**Summary of calculated transverse speed of sound and lattice parameter a in crystals of the Cu3Au type**

For 7 crystals of the Cu3Au type, the table gives the transverse speed of sound and lattice parameter a. These are calculated values, obtained with PBEsol in SIESTA.

```
crystal  transverse speed of sound (km/s)  a (Å)
YNi3                                  2.9  3.789
PdPt3                                 2.0  3.901
CuAu3                                 1.4  3.981
ScGa3                                 2.7  4.064
ScAl3                                 4.9  4.071
Cd3Ni                                 1.9  4.106
ScIn3                                 2.0  4.461
```

Across the table, the lattice parameter a does not follow the transverse speed of sound in any obvious way. In this table, ScAl3 has the highest transverse speed of sound, at 4.9 km/s, and CuAu3 the lowest, at 1.4 km/s.